# Computed effective electron mass, minimum direct gap and effective hole mass across crystals that contain nitrogen

Calculations with LDA in FLEUR MaX-R8.1 gave the effective electron mass, minimum direct gap and effective hole mass of 15 crystals that contain nitrogen, which are listed here. The crystal structures had been relaxed beforehand with PBEsol.

\begin{tabular}{lrrr}
\hline
crystal & electron mass (mₑ) & minimum direct gap (eV) & hole mass (mₑ) \\
\hline
ScAlN2 (P4/mmm) & 0.197 & 0.6 & 0.264 \\
InBN2 (P-4m2) & 0.175 & 0.9 & 0.320 \\
Li2Mg2PN (R3m) & 0.188 & 0.6 & 0.364 \\
Sc4InN5 (R-3m) & 0.362 & 1.3 & 0.388 \\
Ga3AlN4 (Pm) & 0.216 & 2.4 & 0.506 \\
BN (zinc blende) & 0.384 & 8.7 & 0.526 \\
Y2ScGaN4 (R3m) & 0.289 & 1.3 & 0.593 \\
AlIn4N5 (I4/mmm) & 0.113 & 1.0 & 0.597 \\
Hf3N4 (Fd-3m) & 0.232 & 0.9 & 0.624 \\
ZnSiN2 (P3m1) & 0.251 & 0.8 & 0.678 \\
ScAlGaN3 (P3m1) & 0.462 & 1.9 & 0.682 \\
ScAl2GaN4 (Cm) & 0.518 & 3.3 & 0.706 \\
Al2GaN3 (I4/mmm) & 0.458 & 3.4 & 0.732 \\
Ca2ZnN2 (I4/mmm) & 1.249 & 1.0 & 0.766 \\
ScAl2GaN4 (P-42m) & 0.326 & 3.4 & 2.682 \\
\hline
\end{tabular}

- The effective electron mass ranges from 0.113 mₑ for AlIn4N5 to 1.249 mₑ for Ca2ZnN2.
- The effective electron mass is mostly larger where the effective hole mass is larger, though not in every case.
- AlIn4N5 and Sc4InN5 run against this tendency: AlIn4N5 has the larger effective hole mass (0.597 mₑ against 0.388 mₑ), yet its effective electron mass is smaller (0.113 mₑ against 0.362 mₑ).

Calculations of this kind say nothing about whether each of these crystals can be prepared. Several are hypothetical.